The following table holds calculated mean nearest-neighbour distance and bulk modulus for 11 crystals that contain indium. The calculations used MACE-MPA-0 and were run in MACE.

```
crystal,mean nearest-neighbour distance (Å),bulk modulus (GPa)
SrMnIn2 (I4/mmm),3.09,31.9
KSrIn3P4 (P-43m),2.79,38.5
AlGa2In3As4P2 (C222),2.50,63.0
AlIn2AsP2 (Cm),2.49,71.5
In2Pt (antifluorite),2.81,81.5
In3Ni4Ag3 (P2/m),2.61,86.9
Sc2Zr2GaIn (P-6m2),2.91,89.5
AlInCu2O4 (P-3m1),1.92,130.0
Y4Sc2AlInN8 (P1),2.18,147.1
YIn4N5 (C2/m),2.32,152.7
InB3N4 (P-43m),1.72,229.5
```

A larger mean nearest-neighbour distance is, for the most part, accompanied by a lower bulk modulus. Sc2Zr2GaIn and AlGa2In3As4P2 go against this tendency: Sc2Zr2GaIn has the larger mean nearest-neighbour distance of the two (2.91 Å against 2.50 Å), yet its bulk modulus, 89.5 GPa, is higher than that of AlGa2In3As4P2, 63.0 GPa.

The comparison of In3Ni4Ag3 with AlIn2AsP2 gives one more exception. The mean nearest-neighbour distance is larger for In3Ni4Ag3 (2.61 Å) than for AlIn2AsP2 (2.49 Å), whereas In3Ni4Ag3's bulk modulus of 86.9 GPa is higher than the 71.5 GPa found for AlIn2AsP2. The bulk modulus ranges from 31.9 GPa for SrMnIn2 to 229.5 GPa for InB3N4.